### Calculated shear modulus and minimum optical phonon frequency of crystals of space group C2/m

Calculated with PET-OMat-S in UPET 0.3.1, the shear modulus and minimum optical phonon frequency of 10 crystals of space group C2/m are summarized in the following table.

| crystal | shear modulus (GPa) | min. optical phonon at Γ (cm⁻¹) |
|---|---|---|
| LuScAl4O8 | 56.7 | −206.17 |
| Y3Al4N7 | 95.5 | 84.56 |
| NbWSi4 | 145.8 | 167.34 |
| Na2TaNbN4 | 89.5 | −192.76 |
| Nb5C2N3 | 137.1 | −73.78 |
| W4Mo3 | 131.7 | 143.29 |
| Hf2SiN3 | 145.1 | −281.52 |
| YSc6GaN8 | 130.1 | −78.61 |
| La2MnSnO6 | 45.5 | 38.27 |
| FeCo2Pt | 118.4 | 125.14 |

Within this set, the shear modulus shows no evident dependence on the minimum optical phonon frequency. A mean minimum optical phonon frequency of −108.42 cm⁻¹ is found for the 5 crystals that contain nitrogen, and one of 53.57 cm⁻¹ for all others.

In the phonon frequencies listed in the table, negative values denote imaginary frequencies, which indicate that the structure is not stable in this form.